## Summary of Debye temperature and bulk modulus for crystals that contain palladium

For 15 crystals that contain palladium we calculated the Debye temperature and bulk modulus with MACE-MPA-0, running MACE 0.3.16, and the results are summarised below.

```json
[
  {"crystal": "PdWMoSi3", "structure": "Amm2", "elastic Debye temperature (K)": 395.57, "bulk modulus (GPa)": 213.8},
  {"crystal": "Co2PdB", "structure": "Pnma", "elastic Debye temperature (K)": 411.22, "bulk modulus (GPa)": 211.4},
  {"crystal": "Fe2Ni4PdPt", "structure": "Pm", "elastic Debye temperature (K)": 416.18, "bulk modulus (GPa)": 198.2},
  {"crystal": "FeNiPdPt", "structure": "P2/m", "elastic Debye temperature (K)": 356.00, "bulk modulus (GPa)": 198.0},
  {"crystal": "FeNi2Pd2Pt", "structure": "C2", "elastic Debye temperature (K)": 361.20, "bulk modulus (GPa)": 190.0},
  {"crystal": "NiPd3Pt2Si3", "structure": "Pm", "elastic Debye temperature (K)": 293.69, "bulk modulus (GPa)": 183.9},
  {"crystal": "Hf2CoPd3Si4", "structure": "C222", "elastic Debye temperature (K)": 353.54, "bulk modulus (GPa)": 181.6},
  {"crystal": "Mn2Ni6Pd3Pt", "structure": "Pmm2", "elastic Debye temperature (K)": 385.52, "bulk modulus (GPa)": 174.4},
  {"crystal": "PdIr3SiGe3", "structure": "Pm", "elastic Debye temperature (K)": 312.56, "bulk modulus (GPa)": 164.0},
  {"crystal": "Ni7PdSi8", "structure": "Cm", "elastic Debye temperature (K)": 484.99, "bulk modulus (GPa)": 160.8},
  {"crystal": "GaPd5P", "structure": "P4/mmm", "elastic Debye temperature (K)": 324.63, "bulk modulus (GPa)": 151.9},
  {"crystal": "ZnPdRuPb", "structure": "P4mm", "elastic Debye temperature (K)": 198.87, "bulk modulus (GPa)": 110.3},
  {"crystal": "InPd", "structure": "CsCl type", "elastic Debye temperature (K)": 195.47, "bulk modulus (GPa)": 104.6},
  {"crystal": "PdPtBiSb", "structure": "P3m1", "elastic Debye temperature (K)": 179.42, "bulk modulus (GPa)": 102.5},
  {"crystal": "CuPdSn2", "structure": "P3m1", "elastic Debye temperature (K)": 204.02, "bulk modulus (GPa)": 81.3}
]
```

PdWMoSi3 has the highest bulk modulus in the table (213.8 GPa), and CuPdSn2 the lowest bulk modulus (81.3 GPa). In most cases a crystal with a higher bulk modulus also has a higher Debye temperature. Compare FeNiPdPt and Ni7PdSi8: 198.0 GPa against 160.8 GPa for the bulk modulus, but 356.00 K against 484.99 K for the Debye temperature, so the Debye temperature of FeNiPdPt is lower despite its higher bulk modulus.